# Crystals of space group P-43m, calculated formation energy and mean nearest-neighbour distance

The table below lists the formation energy and mean nearest-neighbour distance of 8 crystals of space group P-43m, calculated with PBE+D3 in CP2K.

| crystal | formation energy (eV/atom) | mean nearest-neighbour distance (Å) |
|---|---|---|
| Na3CuI4 | -1.1070 | 2.79 |
| Na7LiSe4 | -1.0745 | 2.87 |
| SrLiIn3P4 | -0.5019 | 2.59 |
| Al4SbAs3 | -0.3936 | 2.51 |
| Ga4SbAs3 | -0.2975 | 2.52 |
| GaIn3P4 | -0.2947 | 2.47 |
| In4SbAs3 | -0.2056 | 2.70 |
| B4SbAs3 | 0.1378 | 2.12 |

- At the top of the range in mean nearest-neighbour distance sits Na7LiSe4 with 2.87 Å, and at the bottom B4SbAs3 with 2.12 Å.
- As a rule, the mean nearest-neighbour distance tends to be smaller where the formation energy is higher.
- Compare In4SbAs3 and Al4SbAs3: In4SbAs3 has a higher formation energy, -0.2056 eV/atom against -0.3936 eV/atom, and still its mean nearest-neighbour distance of 2.70 Å is larger than the 2.51 Å of Al4SbAs3.
- For B4SbAs3 2.12 Å, Al4SbAs3 2.51 Å, Ga4SbAs3 2.52 Å, In4SbAs3 2.70 Å, where one element moves down a group, the mean nearest-neighbour distance rises at every step.